### Computed minimum direct gap and ionisation energy for films that contain gallium

Calculations with HSE06@PBE in GPAW gave the minimum direct gap and ionisation energy listed here for 9 films that contain gallium. Structural relaxation had been done separately, with LDA.

\begin{tabular}{lrrrr}
\hline
crystal & crystal structure & film & minimum direct gap (eV) & ionisation energy (eV) \\
\hline
AlGaO3(11-20) & R3c & 4.9 Å & 3.8 & 8.101 \\
LiGaO2(11-20) & R-3m & 8.7 Å & 4.4 & 7.211 \\
BeGaAgS3(100) & P-1 & 14.6 Å & 1.7 & 6.825 \\
GaN(110) & – & 8 Å, Ga at the surface & 2.9 & 6.586 \\
Li3AlGa2O6(100) & C2/m & 4.3 Å & 3.9 & 6.186 \\
Al2Ga3P5(010) & Cm & 7.7 Å & 2.3 & 5.997 \\
Ga2AsP(11-20) & R3m & 7.8 Å & 2.3 & 5.494 \\
AlGaInAs3(11-20) & P3m1 & 6.1 Å & 1.2 & 5.472 \\
GaSb(110) & – & 9 Å, Sb at the surface & 1.6 & 4.758 \\
\hline
\end{tabular}

For minimum direct gap, the extremes were LiGaO2(11-20) at 4.4 eV and AlGaInAs3(11-20) at 1.2 eV. A higher ionisation energy tended to go with a larger minimum direct gap. One exception was BeGaAgS3(100): its ionisation energy was higher than that of Li3AlGa2O6(100) (6.825 eV against 6.186 eV), yet its minimum direct gap was smaller (1.7 eV against 3.9 eV). Averaged over the 3 crystals that contain oxygen, the minimum direct gap was 4.0 eV, compared with 2.0 eV for the others.